Here the calculated maximum shift of a host atom, defect formation energy and outward shift of the neighbours are shown for 16 point defects in crystals that contain bismuth. The values come from r2SCAN calculations carried out in the unnamed plane-wave code.

```
crystal      crystal structure                                             defect  max. shift of a host atom (Å)  defect formation energy (eV)  mean outward shift of neighbours (Å)
NaTi2BiO6                   R3  Na-on-Ti antisite (6-fold site), cell of 30 atoms                           0.55                         9.370                                 0.257
Mg2BiSb3O12               Cmm2          O vacancy (site 2 of 6), cell of 35 atoms                           0.26                         3.973                                 0.026
BaSrBiCl                P4/mmm                       Bi vacancy, cell of 31 atoms                           0.05                         2.937                                 0.007
NiBi                 NiAs type                Bi-on-Ni antisite, cell of 32 atoms                           0.28                         2.400                                 0.222
Li3BiO4                   P2/c          O vacancy (5-fold site), cell of 31 atoms                           0.32                         2.396                                 0.109
Bi2Sb4Te9                    –  Sb vacancy (site 1 of 4), sheet, cell of 29 atoms                           0.29                         2.034                                -0.021
Ba3FeBi2O9               P-3m1         O vacancy (next to 1 Fe), cell of 29 atoms                           0.51                         1.478                                -0.010
La2BiTe               I4_1/amd                Bi-on-Te antisite, cell of 32 atoms                           0.01                         1.034                                -0.013
NbIr2BiS8                    –   S vacancy (site 5 of 8), sheet, cell of 35 atoms                           0.40                         0.935                                -0.094
PtBi2                     P31m         Bi vacancy (site 1 of 3), cell of 26 atoms                           0.13                         0.845                                -0.088
AgBiAsI                    R3m                 I-on-Bi antisite, cell of 28 atoms                           0.90                         0.653                                 0.323
GaBi               zinc blende                Ga-on-Bi antisite, cell of 32 atoms                           0.27                         0.498                                -0.274
Na3Bi                 P6_3/mmc                       Na vacancy, cell of 23 atoms                           0.67                         0.378                                -0.112
AlInBiAs                    Pm  In-on-Al antisite (site 1 of 2), cell of 32 atoms                           0.15                         0.102                                 0.142
InBiSbAs                   R3m                Bi-on-As antisite, cell of 28 atoms                           0.23                        -0.132                                 0.194
Ca6SiBiN2                Fm-3m                Bi-on-Si antisite, cell of 40 atoms                           0.05                        -2.508                                 0.053
```

For these crystals, the defect formation energy does not follow the outward shift of the neighbours in any clear way. If only the 4 crystals that contain oxygen are considered, the mean defect formation energy is 4.304 eV. The remaining crystals give a mean of 0.765 eV.

The defect energies are given for neutral defects, with atoms exchanged with the pure elements.